**Calculated mean nearest-neighbour distances for crystals of space group P4_32_12 that contain oxygen**

The mean nearest-neighbour distances shown here for 6 crystals of space group P4_32_12 that contain oxygen were obtained by calculation, with PBEsol as the method and VASP 6.6.1 as the program. The mean atomic mass comes straight from the formula and is not an outcome of the calculations.

| crystal | mean atomic mass (u) | mean nearest-neighbour distance (Å) |
|---|---|---|
| GeO2 | 35 | 1.753 |
| TeO2 | 53 | 1.918 |
| SO2 | 21 | 1.454 |
| CO2 | 15 | 1.374 |
| Na2Zn2O3 | 32 | 2.039 |
| SiO2 | 20 | 1.620 |

As a rule, though not a strict one, the crystals with a larger mean nearest-neighbour distance are also those with a higher mean atomic mass. Na2Zn2O3 does not fit this tendency: its mean nearest-neighbour distance is larger than that of GeO2 (2.039 Å against 1.753 Å), yet its mean atomic mass is lower (32 u against 35 u). The series CO2 1.374 Å, SiO2 1.620 Å, GeO2 1.753 Å replaces one element by the next one down its group, and the mean nearest-neighbour distance grows at every step.